Computed values of net spin moment per atom and mean nearest-neighbour distance, films that contain cobalt

We ran PBEsol calculations in GPAW for 18 films that contain cobalt. The table gives the resulting net spin moment per atom and mean nearest-neighbour distance for each of them.

```
crystal            crystal structure                     film  net moment per atom (μB)  mean nearest-neighbour distance (Å)
FeCo(010)                       Cmmm                   15.9 Å                     2.190                               2.4053
Fe2CoPd(110)                  P4/mmm                    7.6 Å                     1.958                               2.4388
FeCoPd(110)                     I4mm                    5.8 Å                     1.686                               2.4206
MnCoSi(010)                     Pnma                    5.4 Å                     1.266                               2.3015
FeCoB(110)                      Fmmm                    3.5 Å                     1.115                               1.9652
Mn2Co2SiGe(11-20)              P-6m2                    6.0 Å                     1.091                               2.3720
Co3Pd2(0001)                       –  10 Å, Pd at the surface                     1.090                               2.4457
CoNi2(0001)                CdI2 type                    6.0 Å                     1.062                               2.4249
Co2Ru(0001)                        –  12 Å, Ru at the surface                     0.917                               2.4441
CoAg(110)                     P4/nmm                    5.8 Å                     0.906                               2.4775
Co2Ru3(111)                        –  11 Å, Co at the surface                     0.699                               2.5420
AlCo2Cu2(110)                   Imm2                    8.3 Å                     0.556                               2.4234
CoCu2(001)                    I4/mmm                   11.0 Å                     0.534                               2.4591
CdCoF4(010)                     Cmmm                   13.9 Å                     0.500                               2.0612
CoCu3(110)                      Pmmm                    6.1 Å                     0.374                               2.4332
Al2Co(11-20)                   P-3m1                    6.9 Å                     0.267                               2.3841
CaCo2As2(101)                 I4/mmm                    3.7 Å                     0.001                               2.3465
Al2CoAg(110)                    P4mm                    6.8 Å                     0.000                               2.4655
```

The net spin moment per atom does not follow the mean nearest-neighbour distance in any clear way in this set. A similar mean nearest-neighbour distance does not guarantee a similar net spin moment per atom. FeCo(010) and AlCo2Cu2(110) have 2.4053 Å and 2.4234 Å, but 2.190 μB and 0.556 μB.